Table of densities of states near the Fermi level for crystals of two elements

For 9 crystals of two elements, the densities of states near the Fermi level were calculated with optB88-vdW using VASP, and the results are collected below. Before the property calculations, each structure was relaxed with PBE. Unlike the calculated columns, the mean atomic mass comes from the formula.

| crystal | DOS within 0.2 eV of the Fermi level (states/eV per atom) | mean atomic mass (u) |
|---|---|---|
| Be2Cu (cubic Laves) | 0.157 | 27.19 |
| ReB4 (Immm) | 0.209 | 45.89 |
| NbN (NiAs type) | 0.203 | 53.46 |
| Zn2Cu (cubic Laves) | 0.220 | 64.77 |
| NiAs (NiAs type) | 0.586 | 66.81 |
| Ni5Pd2 (Immm) | 1.666 | 72.33 |
| LuNi2 (cubic Laves) | 0.639 | 97.45 |
| WN (P6_3/mmc) | 0.331 | 98.92 |
| PtSi (Pnma) | 0.236 | 111.58 |

Values of density of states near the Fermi level range from 0.157 states/eV per atom for Be2Cu to 1.666 states/eV per atom for Ni5Pd2. Crystals with a higher mean atomic mass tend to have a higher density of states near the Fermi level as well. PtSi runs against this trend: its mean atomic mass is higher than that of Ni5Pd2 (111.58 u against 72.33 u), yet its density of states near the Fermi level is lower (0.236 states/eV per atom against 1.666 states/eV per atom).